A table of elastic constant C11 and elastic constant C33 for crystals of space group I-4m2 that contain germanium

The table below lists the elastic constant C11 and elastic constant C33 of 9 crystals of space group I-4m2 that contain germanium. All values were calculated with PBE using GPAW 26.7.0.

```
crystal      C11 (GPa)  C33 (GPa)
Ti3Pt3SiGe2      252.3     209.91
Si2Ge3Pb         106.8      90.21
GeSnO4           275.1     221.24
CeCuAgGe2        146.3     137.80
ZrGeO4           291.5     246.11
Si2Ge3Sn         130.0     109.25
SiGeO4           373.3     296.84
SiGe             155.7     129.13
HfGeO4           308.6     250.72
```

The elastic constant C33 of SiGeO4, 296.84 GPa, is the highest in the table, while that of Si2Ge3Pb, 90.21 GPa, is the lowest. If we compare the elastic constant C33 with the elastic constant C11, we see a general tendency for a higher elastic constant C33 to come with a higher elastic constant C11.

We should not read too much into this tendency. For CeCuAgGe2 the elastic constant C33 is 137.80 GPa and for SiGe it is 129.13 GPa, so CeCuAgGe2 has the higher elastic constant C33. Its elastic constant C11, however, is lower, at 146.3 GPa against 155.7 GPa. The mean elastic constant C33 is 253.73 GPa for the 4 crystals that contain oxygen, and 135.26 GPa for those that do not.